Each of the 9 films that contain oxygen in the table has its electron affinity and minimum direct gap listed, as calculated with revTPSS in VASP. Structural relaxation was done beforehand, with r2SCAN.

| crystal | crystal structure | film | electron affinity (eV) | minimum direct gap (eV) |
|---|---|---|---|---|
| MgSiO3(0001) | R-3 | 13.7 Å | 0.771 | 4.250 |
| ScTaO4(010) | P-1 | 15.3 Å | 0.982 | 2.510 |
| ZrO2(100) | P4_2/nmc | 3.6 Å | 2.416 | 3.806 |
| SiO2(100) | rutile | 6.3 Å | 3.770 | 4.991 |
| NaNO2(110) | Imm2 | 6.1 Å | 2.789 | 3.023 |
| SiGeO4(001) | P-42_1m | 5.6 Å | 4.843 | 3.446 |
| TaRhO4(110) | I4_1md | 4.7 Å | 6.129 | 1.259 |
| HfSiO4(100) | P-42_1m | 9.0 Å | 2.621 | 4.778 |
| Y2Si2O7(010) | P2_1/c | 16.2 Å | 1.945 | 4.462 |

The electron affinity ranges from 0.771 eV for MgSiO3(0001) up to 6.129 eV for TaRhO4(110). In this table, the electron affinity and the minimum direct gap are not related in any clear way.